Table of mean nearest-neighbour distances, crystals that contain lithium

For 8 crystals that contain lithium, the mean nearest-neighbour distances were calculated with PBEsol using ABINIT. The results are collected in the following table. The column for mean atomic mass requires no calculation of the kind described above. It is determined by the formula.

<table>
<tr><th>crystal</th><th>mean nearest-neighbour distance (Å)</th><th>mean atomic mass (u)</th></tr>
<tr><td>LiF (zinc blende)</td><td>1.8709</td><td>13</td></tr>
<tr><td>Li5NbO5 (C2/m)</td><td>1.9536</td><td>19</td></tr>
<tr><td>LiH2BrO (Cmcm)</td><td>1.4577</td><td>21</td></tr>
<tr><td>Li5TaO5 (C2/m)</td><td>1.9541</td><td>27</td></tr>
<tr><td>LiNbO3 (Amm2)</td><td>1.8738</td><td>30</td></tr>
<tr><td>LiCuS (P-42m)</td><td>2.3740</td><td>34</td></tr>
<tr><td>RbLiO (Pnma)</td><td>2.2007</td><td>36</td></tr>
<tr><td>LiAgS (half-Heusler)</td><td>2.5562</td><td>49</td></tr>
</table>

- The mean nearest-neighbour distance ranges from 1.4577 Å for LiH2BrO to 2.5562 Å for LiAgS.
- A higher mean atomic mass generally goes together with a larger mean nearest-neighbour distance in this table.
- The tendency does not hold for LiH2BrO and LiF. Although the mean atomic mass of LiH2BrO is higher (21 u, compared with 13 u), its mean nearest-neighbour distance of 1.4577 Å is smaller than the 1.8709 Å of LiF.